I calculated the minimum direct gaps of 10 crystals that contain sulfur with r2SCAN+D3(BJ), using VASP, and collected the results in the table below. I took the crystal structures as relaxed with PBE+D3(BJ) and did not relax them again. The mean atomic mass is not a result of the calculations. It follows directly from each formula.

```
crystal    structure  minimum direct gap (eV)  mean atomic mass (u)
CuH4C5SN3       P2_1                     1.47                    14
MgHgS10         C2/m                     0.40                    45
GeS2           I-42d                     2.94                    46
GaS             R-3m                     1.90                    51
Sb2S3           Pnma                     1.34                    68
InS            P-6m2                     1.18                    73
Sb4Se3S3      Pmn2_1                     1.11                    82
LaBiS2O       P4/nmm                     1.10                    86
Bi2S3           R-3m                     0.81                   103
HgS           P3_221                     1.51                   116
```

Across this table, the minimum direct gap shows no clear dependence on the mean atomic mass. I find the largest minimum direct gap for GeS2 (2.94 eV) and the smallest minimum direct gap for MgHgS10 (0.40 eV).